For 8 films that contain sulfur, the table lists the electron affinity and minimum direct gap as computed with r2SCAN+rVV10. I ran all calculations in VASP 6.6.1. Before these calculations, I relaxed the crystal structures with a different method, PBE.

| crystal | crystal structure | film | electron affinity (eV) | minimum direct gap (eV) |
|---|---|---|---|---|
| Ti2SO3(100) | – | 9 Å, S at the surface | 6.203 | 0.35 |
| ZnAlInS4(11-20) | R3m | 9.9 Å | 4.312 | 1.69 |
| SnPbSeS(11-20) | R3m | 6.4 Å | 3.961 | 0.95 |
| Pb5TeS4(110) | C2/m | 8.2 Å | 3.446 | 1.39 |
| Pb2SeS(11-20) | R-3m | 8.6 Å | 3.397 | 1.58 |
| Zn4SeS3(010) | Cm | 3.9 Å | 3.173 | 3.15 |
| Zn4TeSe2S(11-20) | P3m1 | 4.1 Å | 3.028 | 3.19 |
| MgS(001) | rock salt | 10.4 Å | 2.366 | 3.93 |

- I find the largest electron affinity for Ti2SO3(100) and the smallest for MgS(001), at 6.203 eV and 2.366 eV respectively.
- Crystals with a larger minimum direct gap tend to have a smaller electron affinity.
- Compare ZnAlInS4(11-20) and Pb5TeS4(110). The minimum direct gap of ZnAlInS4(11-20) is larger (1.69 eV against 1.39 eV), but its electron affinity is larger (4.312 eV against 3.446 eV), contrary to the tendency.